Results for point defects in crystals that contain nickel: maximum shift of a host atom, defect formation energy and outward shift of the neighbours

This table holds calculated maximum shift of a host atom, defect formation energy and outward shift of the neighbours for 13 point defects in crystals that contain nickel. The calculations used MACE-MPA-0 and were run in MACE 0.3.16.

```
crystal	crystal structure	defect	max. shift of a host atom (Å)	defect formation energy (eV)	mean outward shift of neighbours (Å)
SrNi2As2	I4/mmm	Ni-on-As antisite, +3% biaxial strain in the (001) plane, cell of 25 atoms	0.34	1.483	0.17
NiS2	Pa-3	S vacancy, cell of 23 atoms	0.16	0.212	0.11
Ni3PtSi4	Pm	Si-on-Ni antisite (site 2 of 3), cell of 32 atoms	0.17	2.247	0.06
NiPtSi	I-4m2	Ni-on-Si antisite, cell of 24 atoms	0.05	2.483	0.04
Li2InNi	F-43m	Ni vacancy, cell of 31 atoms	0.06	0.615	0.01
NiPdSi2	Pmn2_1	Si vacancy (site 2 of 2), cell of 31 atoms	0.16	1.385	0.01
FeNi2Pd	P4/mmm	Ni-on-Fe antisite, cell of 32 atoms	0.01	0.327	0.00
Hf2Ni2Si3	Cmcm	Si vacancy (6-fold site), cell of 27 atoms	0.10	3.105	-0.01
Ni2Pd3PtSi3	Amm2	Ni vacancy, cell of 35 atoms	0.09	1.148	-0.01
FeNiB2	Pmn2_1	Fe vacancy, cell of 31 atoms	0.11	1.346	-0.03
HfNiSi	I-4m2	Ni vacancy, −0.75% biaxial strain in the (001) plane, cell of 23 atoms	0.21	1.279	-0.06
CoNiSi4	P4/mmm	Ni vacancy, −2% biaxial strain in the (001) plane, cell of 23 atoms	0.08	2.496	-0.08
CaZnNiP2	I-4m2	P vacancy, cell of 24 atoms	0.69	0.335	-0.19
```

For these crystals, the outward shift of the neighbours and the maximum shift of a host atom appear unrelated. The Ni-on-As antisite in SrNi2As2 has the largest outward shift of the neighbours in the table, at 0.17 Å. The P vacancy in CaZnNiP2 has the smallest, at -0.19 Å. Only neutral defects are considered. The reference for exchanged atoms is the pure elements.